Calculated surface energy, density of states near the Fermi level and work function for films that contain nickel

Calculations with PBE in VASP gave the surface energy, density of states near the Fermi level and work function listed here. The table holds 9 films that contain nickel.

| crystal | crystal structure | film | surface energy (J/m²) | DOS within 0.2 eV of the Fermi level (states/eV per atom) | work function (eV) |
|---|---|---|---|---|---|
| NiMo(001) | P4/nmm | 10.9 Å | 3.5 | 1.6 | 4.220 |
| Fe2Ni(10-10) | P-3m1 | 14.0 Å | 2.1 | 1.1 | 4.257 |
| MnFeNi(110) | I4mm | 3.5 Å | 2.0 | 1.1 | 4.376 |
| VNi4Mo(110) | C2/m | 9.8 Å | 2.8 | 1.0 | 4.485 |
| Fe3CoNiPd(010) | Amm2 | 7.4 Å | 2.1 | 1.1 | 4.540 |
| NiIrGe2(100) | Pmn2_1 | 7.3 Å | 1.5 | 0.6 | 4.650 |
| Fe5Ni4Pt(110) | Pmmm | 6.3 Å | 2.0 | 0.9 | 4.888 |
| Ni2RuSi6(001) | Immm | 5.8 Å | 1.6 | 0.5 | 4.978 |
| Ni5Pt(110) | Pmmm | 6.3 Å | 1.8 | 1.9 | 5.116 |

The work function ranges from 4.220 eV for NiMo(001) to 5.116 eV for Ni5Pt(110). Crystals with a higher surface energy mostly have a smaller work function. The tendency does not hold for Fe3CoNiPd(010) and MnFeNi(110). The surface energy is 2.1 J/m² for Fe3CoNiPd(010) and 2.0 J/m² for MnFeNi(110). The work function is 4.540 eV for Fe3CoNiPd(010) and 4.376 eV for MnFeNi(110), so larger for Fe3CoNiPd(010).